Gap between filled and empty levels and maximum atomic spin moment of point defects in crystals that contain sulfur

We used GPAW 26.7.0 with r2SCAN to calculate the gap between filled and empty levels and maximum atomic spin moment of 7 point defects in crystals that contain sulfur. The table shows the values. Structural relaxation had been done with PBEsol before these calculations.

```
crystal	crystal structure	defect	gap between filled and empty levels (eV)	max. spin moment of an atom (μB)
Ga4SeS3	Pm	Ga interstitial, cell of 33 atoms	0.26	0.161
Rb2GeS3	C2/m	16.7% Br	0.54	0.178
HfSO	P2_13	As-doped, cell of 24 atoms	0.15	0.263
NaH3SO5	Cc	10% N	3.13	0.343
Ge2Se3S	C2	V-doped, cell of 36 atoms	0.87	0.990
CrCuS2	R3m	25% Co, +3% biaxial strain in the (0001) plane	0.00	2.782
MnS	R-3m	Se-doped, cell of 28 atoms	1.38	4.171
```

The maximum atomic spin moment ranges from 0.161 μB for the Ga interstitial in Ga4SeS3 to 4.171 μB for Se-doped MnS. The maximum atomic spin moment and the gap between filled and empty levels show no clear relation in this table.